### Minimum direct gap, effective hole mass and effective electron mass of crystals of two elements

Here are the minimum direct gap, effective hole mass and effective electron mass of 6 crystals of two elements, as obtained from LDA calculations with Quantum ESPRESSO 7.5. All geometries come from an earlier relaxation with PBE. The mean atomic mass is given by the composition, so it does not come out of the calculations.

```json
[
  {"crystal": "SnC", "structure": "P6_3mc", "mean atomic mass (u)": 65.36, "minimum direct gap (eV)": 0.782, "hole mass (mₑ)": 0.2, "electron mass (mₑ)": 0.1},
  {"crystal": "BAs", "structure": "wurtzite", "mean atomic mass (u)": 42.87, "minimum direct gap (eV)": 2.055, "hole mass (mₑ)": 0.3, "electron mass (mₑ)": 0.3},
  {"crystal": "GaN", "structure": "zinc blende", "mean atomic mass (u)": 41.87, "minimum direct gap (eV)": 1.560, "hole mass (mₑ)": 0.3, "electron mass (mₑ)": 0.1},
  {"crystal": "BP", "structure": "wurtzite", "mean atomic mass (u)": 20.89, "minimum direct gap (eV)": 2.709, "hole mass (mₑ)": 0.4, "electron mass (mₑ)": 0.3},
  {"crystal": "GaN", "structure": "wurtzite", "mean atomic mass (u)": 41.87, "minimum direct gap (eV)": 1.722, "hole mass (mₑ)": 0.4, "electron mass (mₑ)": 0.2},
  {"crystal": "BN", "structure": "wurtzite", "mean atomic mass (u)": 12.41, "minimum direct gap (eV)": 8.111, "hole mass (mₑ)": 0.7, "electron mass (mₑ)": 0.4}
]
```

There is a tendency for the effective electron mass to be larger where the minimum direct gap is larger. Averaged over the 3 entries that contain boron, the effective electron mass is 0.3 mₑ. The remaining crystals average 0.1 mₑ.